# Minimum direct gap and electron affinity of films that contain selenium

For 7 films that contain selenium, the minimum direct gap and electron affinity were calculated with PBE+D4 in CP2K 2026.2, and the results are collected in the table.

```
crystal,crystal structure,film,minimum direct gap (eV),electron affinity (eV)
Cd3TeSe2(110),–,"13 Å, Te at the surface",0.925,4.31
CdSe(110),zinc blende,6.5 Å,1.508,4.13
Cd2HgSeS2(11-20),P3m1,8.4 Å,1.272,4.43
Bi2SeO2(101),I4/mmm,3.7 Å,1.954,3.42
Li2In2SeS3(11-20),–,"8 Å, Se at the surface",2.245,4.07
Cd3Se2S(110),–,"13 Å, S at the surface",1.141,4.67
Li4SeS(11-20),R-3m,10.4 Å,3.157,2.17
```

On the whole, the crystals whose minimum direct gap is larger are those whose electron affinity is smaller. The trend does not hold everywhere. Compared with Cd3TeSe2(110), Cd2HgSeS2(11-20) has a larger minimum direct gap (1.272 eV against 0.925 eV), but its electron affinity is larger (4.43 eV against 4.31 eV). Grouping the table shows a mean minimum direct gap of 1.212 eV among the 4 crystals that contain cadmium and of 2.452 eV among the remainder.